# A comparison of electron affinity, ionisation energy and minimum direct gap in films with (010) faces

Using CP2K with LDA, the electron affinity, ionisation energy and minimum direct gap were calculated for 18 films with (010) faces, and the results are collected in the table below. The crystal structures used here had been relaxed beforehand with a different method, PBEsol.

```
crystal,crystal structure,film,electron affinity (eV),ionisation energy (eV),minimum direct gap (eV)
Ag3SnP7(010),P2_1/m,16.5 Å,5.07,5.304,0.263
CsRbSiI5Br(010),Imm2,7.9 Å,5.31,5.830,0.517
AlB3As2P2(010),Cm,6.8 Å,4.92,5.306,0.704
Ga2In2BiP3(010),Cm,10.2 Å,4.25,4.881,0.715
ScIn2Cu3O6(010),C2/m,4.9 Å,4.29,4.970,0.773
Ge3TeSeS(010),Cm,5.9 Å,4.33,4.906,0.776
Al2B3P5(010),Cm,6.8 Å,4.92,5.651,0.790
Al4Sb3As(010),Cm,10.7 Å,4.56,5.082,0.861
TiGeO4(010),Cmmm,12.9 Å,6.89,8.079,1.189
Al2GaIn3As3P3(010),Cm,12.3 Å,4.22,5.316,1.211
Ti2N2O(010),Cmc2_1,12.0 Å,2.87,4.839,2.018
ScAl2InO6(010),P2_1/c,5.1 Å,4.53,6.552,2.020
Mg2ZnO3(010),Immm,4.2 Å,3.09,5.329,2.242
ZrO2(010),P2_1/c,5.2 Å,1.85,4.133,2.281
ZrTiPb2O6(010),Amm2,16.0 Å,3.52,5.796,2.299
La2MgTiO6(010),P2_1/c,5.6 Å,2.29,5.541,3.357
ZrTiO4(010),Pc,9.9 Å,4.42,7.905,3.572
K3Na2Cl5(010),Immm,6.1 Å,1.74,6.562,4.824
```

The minimum direct gap ranges from 0.263 eV for Ag3SnP7(010) up to 4.824 eV for K3Na2Cl5(010). On the whole, the electron affinity tends to be smaller where the minimum direct gap is larger. ZrTiO4(010) departs from this tendency: its minimum direct gap is larger than that of Ti2N2O(010) (3.572 eV against 2.018 eV), yet its electron affinity is larger (4.42 eV against 2.87 eV). The mean minimum direct gap is 0.737 eV for the 5 crystals that contain phosphorus and 2.056 eV for the others.